### Distance to the site's neighbours and change in volume per atom of point defects in crystals that contain sulfur

This memo covers 10 point defects in crystals that contain sulfur. Their distance to the site's neighbours and change in volume per atom come from PBEsol calculations run in the unnamed code and are given in the table that follows.

| crystal | crystal structure | defect | mean distance to neighbours (Å) | change in volume (%) |
|---|---|---|---|---|
| ScTlS2 | P6_3/mmc | Hg-doped, cell of 32 atoms | 3.11 | -0.62 |
| Mg2InAgS4 | I-42m | 25% Bi | 2.86 | 7.24 |
| Rh3Pb2S2 | R-3m | Cd-doped, cell of 28 atoms | 2.85 | -0.87 |
| PtS | P4_2/m | 6.25% Bi | 2.66 | 2.63 |
| ZnCu2GeS4 | I-42m | 3.12% Cl | 2.49 | 0.84 |
| BeCd3S4 | P-43m | Bi-doped, cell of 32 atoms | 2.47 | 2.83 |
| ZnS | zinc blende | Sc-doped, cell of 54 atoms | 2.46 | 1.28 |
| HgS | zinc blende | Au-doped, cell of 54 atoms | 2.44 | -0.66 |
| TiS | NiAs type | V-doped, cell of 36 atoms | 2.42 | -0.61 |
| ZnCdSeS | Pmm2 | Al-doped, +0.75% biaxial strain in the (100) plane, cell of 32 atoms | 2.37 | 0.75 |

The change in volume per atom spans a range from -0.87 % for Cd-doped Rh3Pb2S2 up to 7.24 % for Mg2InAgS4 with 25% Bi. No clear trend links change in volume per atom to distance to the site's neighbours in this set of crystals. Although the change in volume per atom of Hg-doped ScTlS2 (-0.62 %) almost matches that of V-doped TiS (-0.61 %), the distance to the site's neighbours does not: 3.11 Å against 2.42 Å.